Listed in the table are the elastic constant C44 and shear modulus of 10 crystals that contain rhodium, computed with MACE-MPA-0 using the MACE code.

```
crystal              C44 (GPa)  shear modulus (GPa)
Fe2CoRh (Heusler)        126.5                 85.8
Al4CoPtRh2 (P4/mmm)       96.7                 73.2
AlNiRh (P3m1)             66.0                 70.3
ScRh5 (P6/mmm)            54.8                 62.6
TaAl3Rh2 (P4mm)          107.7                 59.7
Al2CuRh (Heusler)         93.2                 46.5
Ag3Rh3Sb2 (P4mm)          32.6                 33.9
Li8RhO6 (P6_3cm)          39.6                 33.4
LaInRh2Sn (I4mm)          11.5                 12.9
LaInRh2Pb (I4mm)          11.4                 12.6
```

Crystals with a higher elastic constant C44 tend to have a higher shear modulus as well, although the trend is not strict. Not every pair follows this pattern. Compare TaAl3Rh2 and AlNiRh: TaAl3Rh2 has the higher elastic constant C44, 107.7 GPa to 66.0 GPa, and still its shear modulus, 59.7 GPa, is lower than the 70.3 GPa of AlNiRh. If we separate out the 4 crystals that contain aluminium, their shear modulus averages 62.4 GPa, against 40.2 GPa for the others.